**Volume per atom and density of crystals that contain aluminium from calculation**

The table lists the volume per atom and density of 16 crystals that contain aluminium, calculated with PBE in VASP. The mean atomic mass is not a calculated result but follows directly from the formula.

| crystal | structure | mean atomic mass (u) | volume per atom (Å³) | density (g/cm³) |
|---|---|---|---|---|
| Al3H2 | P-62m | 17 | 14.71 | 1.9 |
| Al3N2 | Pm-3m | 22 | 12.60 | 2.9 |
| Al3BP4 | P6/mmm | 27 | 14.64 | 3.1 |
| ScAl4 | P6/mmm | 31 | 20.77 | 2.4 |
| GaAlN2 | Pna2_1 | 31 | 11.19 | 4.6 |
| GaAlN2 | P-4m2 | 31 | 11.19 | 4.6 |
| Zr3AlN4 | P-43m | 45 | 14.21 | 5.2 |
| TaAl5B | P6/mmm | 47 | 16.97 | 4.6 |
| Al2Cu3 | R-3m | 49 | 13.06 | 6.2 |
| AlAs | P6_3/mmc | 51 | 22.56 | 3.8 |
| Al2Cd3P4 | R-3m | 57 | 25.88 | 3.7 |
| Al3W | Fm-3m | 66 | 15.49 | 7.1 |
| Al2Pt | P4mm | 83 | 16.77 | 8.2 |
| AlRu4 | P6/mmm | 86 | 21.82 | 6.6 |
| Al2InSb3 | P3m1 | 89 | 32.22 | 4.6 |
| AlIn2Sb2As | Cmmm | 96 | 29.00 | 5.5 |

As a tendency, the mean atomic mass is higher for the crystals with a larger volume per atom. The tendency fails for Al3H2 and GaAlN2 (Pna2_1). Although Al3H2 has the larger volume per atom, 14.71 Å³ against 11.19 Å³, its mean atomic mass of 17 u is lower than the 31 u of GaAlN2 (Pna2_1). Al2Cu3 and ScAl4 form another exception. Although ScAl4 has the larger volume per atom of the two, at 20.77 Å³ compared with 13.06 Å³, its mean atomic mass of 31 u is lower than the 49 u of Al2Cu3. Although the volume per atom of TaAl5B (16.97 Å³) is close to that of Al2Pt (16.77 Å³), their mean atomic mass differs clearly: 47 u against 83 u.